### Crystals of space group Cmmm: density and volume per atom

For this table we took 9 crystals of space group Cmmm and ran PBE calculations in the unnamed plane-wave code to get their density and volume per atom. The mean atomic mass in the table was not a calculated result. It followed directly from the formula.

| crystal | density (g/cm³) | volume per atom (Å³) | mean atomic mass (u) |
|---|---|---|---|
| YSbI6 | 5.540 | 36.4 | 121.5 |
| SnTe2 | 5.856 | 35.3 | 124.6 |
| In3P | 6.381 | 24.4 | 93.9 |
| Ge | 6.233 | 19.4 | 72.6 |
| RbH3 | 2.155 | 17.1 | 22.1 |
| HfW3Si | 15.216 | 16.5 | 151.6 |
| B2Se | 4.825 | 11.5 | 33.5 |
| BeGeF4 | 3.784 | 11.5 | 26.3 |
| Si3GeO8 | 4.666 | 8.4 | 23.7 |

When we lined up density against mean atomic mass, the crystals with a higher density mostly had a higher mean atomic mass too, though not in every case. One exception was In3P against SnTe2. In3P had the higher density (6.381 g/cm³ against 5.856 g/cm³), yet its mean atomic mass was lower, 93.9 u against 124.6 u. The atoms of SnTe2 were heavier than those of In3P, yet SnTe2 came out less dense. That was because each atom occupied more volume, 35.3 Å³ compared with 24.4 Å³. Of all the crystals, HfW3Si had the highest density, 15.216 g/cm³, and RbH3 had the lowest density, 2.155 g/cm³.